Volume per atom, net spin moment per atom and density for a set of crystals of space group P4/mmm

This table gives calculated volume per atom, net spin moment per atom and density for 6 crystals of space group P4/mmm. The method is r2SCAN, and the calculations were done in VASP.

| crystal | volume per atom (Å³) | net moment per atom (μB) | density (g/cm³) |
|---|---|---|---|
| FePd3 | 14.38 | 1.018 | 10.8 |
| EuPb3 | 29.71 | 0.000 | 10.8 |
| MnFePd6 | 14.63 | 1.182 | 10.6 |
| HfNbV2N4 | 10.35 | 0.484 | 8.6 |
| TiVPb2O6 | 11.95 | 0.100 | 8.5 |
| Ti3CrN4 | 9.41 | 0.331 | 5.6 |

Crystals with a higher density tend to have a larger volume per atom as well. Compare FePd3 with MnFePd6. With 10.8 g/cm³ against 10.6 g/cm³, FePd3 has the higher density. Its volume per atom, however, is smaller, at 14.38 Å³ against 14.63 Å³.

Density is the mean atomic mass divided by the volume per atom. With the mass in u and the volume in Å³, multiplying by 1.6605 gives g/cm³. The density of EuPb3 is 10.8 g/cm³, close to the 10.6 g/cm³ of MnFePd6. The volume per atom, however, is 29.71 Å³ for EuPb3 and 14.63 Å³ for MnFePd6.